### Table of volume per atom and density of states near the Fermi level for crystals of space group P-3m1

Values of volume per atom and density of states near the Fermi level for 17 crystals of space group P-3m1. They were calculated in VASP with PBEsol.

```
crystal     volume per atom (Å³)  DOS within 0.2 eV of the Fermi level (states/eV per atom)
TiNb2MoN4                   10.2                                                      0.408
Ta2W                        17.4                                                      1.102
LiTiO2                       9.1                                                      0.340
Cs2ZrHfBr6                  31.4                                                      0.567
In4Au3Sn2                   23.8                                                      0.350
Fe2N                         9.2                                                      1.084
NbPbC2                      16.4                                                      0.368
NbAlWC                      13.7                                                      0.410
Al6Ni2Ru                    15.4                                                      0.494
PtSb2                       23.2                                                      0.554
NiPbS2                      18.2                                                      0.554
Cu3AuSn4                    19.3                                                      0.322
Al2InPt                     20.0                                                      0.322
Ru3Mo2                      14.2                                                      0.980
CoNiTe2                     17.2                                                      0.732
TiCuS2                      14.6                                                      0.604
Nb3CN2                      10.7                                                      0.448
```

Sorting by volume per atom does not put the density of states near the Fermi level in any clear order. Volume per atom ranges from 9.1 Å³ for LiTiO2 to 31.4 Å³ for Cs2ZrHfBr6. Compare LiTiO2 with Fe2N. Volume per atom: 9.1 Å³ and 9.2 Å³, nearly the same. Density of states near the Fermi level: 0.340 states/eV per atom and 1.084 states/eV per atom, clearly different. The mean volume per atom is 10.0 Å³ over the 3 crystals that contain nitrogen. Over the others it is 18.1 Å³.